A table of crystals that contain indium with their longitudinal speed of sound, mean nearest-neighbour distance, shear modulus and elastic constant C44

The following table collects the longitudinal speed of sound, mean nearest-neighbour distance, shear modulus and elastic constant C44 for 11 crystals that contain indium. Every entry comes from a calculation with vdW-DF-cx in SIESTA.

```
crystal,structure,longitudinal speed of sound (km/s),mean nearest-neighbour distance (Å),shear modulus (GPa),C44 (GPa)
LiIn2Pt,Heusler,3.55,2.85,29.6,56
InAs,zinc blende,4.01,2.66,25.2,34
LiIn2Rh,Heusler,4.19,2.81,38.1,67
In2SbP,P-4m2,3.96,2.67,23.1,29
InAs,rock salt,3.93,2.85,27.9,16
InB3N4,P-43m,9.49,1.71,150.1,164
InP,zinc blende,4.74,2.57,30.3,41
In2CdSe4,I-4,3.22,2.63,16.0,25
Li2InNi,F-43m,4.40,2.68,29.2,48
ScInN2,R-3m,7.22,2.27,109.7,87
In2CdSiAs4,I-42m,4.18,2.50,26.3,36
```

As a rule, shear modulus and elastic constant C44 move together in this table. A higher shear modulus tends to come with a higher elastic constant C44, though not in every case. An exception appears with InAs (rock salt) and InAs (zinc blende). Although InAs (rock salt) has the higher shear modulus (27.9 GPa against 25.2 GPa), its elastic constant C44 of 16 GPa is lower than the 34 GPa of InAs (zinc blende). If we sort by shear modulus, InB3N4 comes out on top with 150.1 GPa and In2CdSe4 ends up last with 16.0 GPa.